### Minimum optical phonon frequency, lattice parameter c and maximum zone-centre phonon frequency without LO shift for crystals of space group I-42d that contain antimony

The table lists minimum optical phonon frequency, lattice parameter c and maximum zone-centre phonon frequency without LO shift for 9 crystals of space group I-42d that contain antimony, calculated with PET-OMAD-S in UPET.

| crystal | min. optical phonon at Γ (cm⁻¹) | c (Å) | max. phonon at Γ, no LO shift (cm⁻¹) |
|---|---|---|---|
| MgGeSb2 | 35.2 | 12.1486 | 253.44 |
| GaAlSb2 | 59.6 | 12.2631 | 314.56 |
| ZnGeSb2 | 50.4 | 12.1312 | 221.29 |
| Ga2SbP | 68.2 | 11.4076 | 348.82 |
| BeSnSb2 | 55.9 | 12.1008 | 488.79 |
| BSi2Sb | 112.6 | 10.2467 | 720.38 |
| CuSbN2 | 65.4 | 9.4547 | 590.93 |
| ZnSiSb2 | 60.2 | 11.9060 | 336.25 |
| ZnSnSb2 | 39.9 | 12.6075 | 203.24 |

Crystals with a higher maximum zone-centre phonon frequency without LO shift mostly have a higher minimum optical phonon frequency as well. Compare BeSnSb2 with ZnSiSb2. With 488.79 cm⁻¹, BeSnSb2 has the higher maximum zone-centre phonon frequency without LO shift (against 336.25 cm⁻¹), yet its minimum optical phonon frequency of 55.9 cm⁻¹ is lower than the 60.2 cm⁻¹ of ZnSiSb2. Replacing one element by its heavier group neighbours lowers the minimum optical phonon frequency each time: ZnSiSb2 60.2 cm⁻¹, ZnGeSb2 50.4 cm⁻¹, ZnSnSb2 39.9 cm⁻¹.